# Crystals that contain carbon: density, volume per atom and formation energy

The values of density, volume per atom and formation energy in the table come from MS1 calculations in VASP on 8 crystals that contain carbon.

```
crystal	density (g/cm³)	volume per atom (Å³)	formation energy (eV/atom)
PdCN2 (P6_3/mmc)	5.351	11.4	0.529
Si9C (I-4)	2.481	17.7	0.071
Hf3C2 (P4/mbm)	13.939	13.3	-0.301
TaWCN (P-6m2)	15.246	10.6	-0.405
TaNbCN (P-6m2)	11.222	11.1	-0.637
TiTaCN (P-6m2)	9.854	10.7	-0.708
ZrTaC2 (P-3m1)	10.274	12.0	-0.714
ZrNbC2 (P-3m1)	7.164	12.1	-0.715
```

In this table, the density and the formation energy show no clear relation. At 0.529 eV/atom, the formation energy of PdCN2 exceeds that of every other crystal here, and at −0.715 eV/atom, the formation energy of ZrNbC2 falls below all the rest. Averaged over the 4 crystals that contain tantalum, the formation energy comes to −0.616 eV/atom, against −0.104 eV/atom for the rest.